Results for crystals of space group I-4: mean nearest-neighbour distance and density

We calculated mean nearest-neighbour distance and density for 14 crystals of space group I-4 with PET-MAD-S 1.6 in UPET 0.3.1, and the results are collected in the table below. Mean atomic mass is listed for reference only. It comes from the formula, not from the calculations.

```
crystal      mean nearest-neighbour distance (Å)  density (g/cm³)  mean atomic mass (u)
Li3TlH8N4                                  1.330             2.78                 18.08
ZrSi4GeN8                                  1.763             4.29                 27.73
YGaAg2H8                                   1.817             5.02                 31.87
WMoPb2O8                                   1.920             7.61                 68.52
Sc2TaNbO8                                  1.934             6.24                 40.98
ScGaIn2N4                                  2.034             5.85                 50.04
ZnCu2SiS4                                  2.211             4.04                 43.60
ZnAu2SiS4                                  2.262             6.28                 76.96
ZnAg2SiS4                                  2.271             4.37                 54.68
Al2CdS4                                    2.301             3.08                 42.09
GaInCu2Se4                                 2.443             5.61                 78.44
Pd3As                                      2.491            10.69                 98.55
CuAgHgSnSe4                                2.494             6.34                100.83
In2HgSe4                                   2.619             6.02                106.59
```

Sorting by mean atomic mass mostly sorts by mean nearest-neighbour distance as well: crystals with a higher mean atomic mass generally show a larger mean nearest-neighbour distance. WMoPb2O8 goes against this: its mean atomic mass is higher than that of Al2CdS4 (68.52 u against 42.09 u), yet its mean nearest-neighbour distance is smaller (1.920 Å against 2.301 Å).

Of all the crystals listed, In2HgSe4 has the largest mean nearest-neighbour distance (2.619 Å) and Li3TlH8N4 the smallest (1.330 Å). Moving down the group along ZnCu2SiS4 2.211 Å, ZnAg2SiS4 2.271 Å, ZnAu2SiS4 2.262 Å gives no steady trend in the mean nearest-neighbour distance.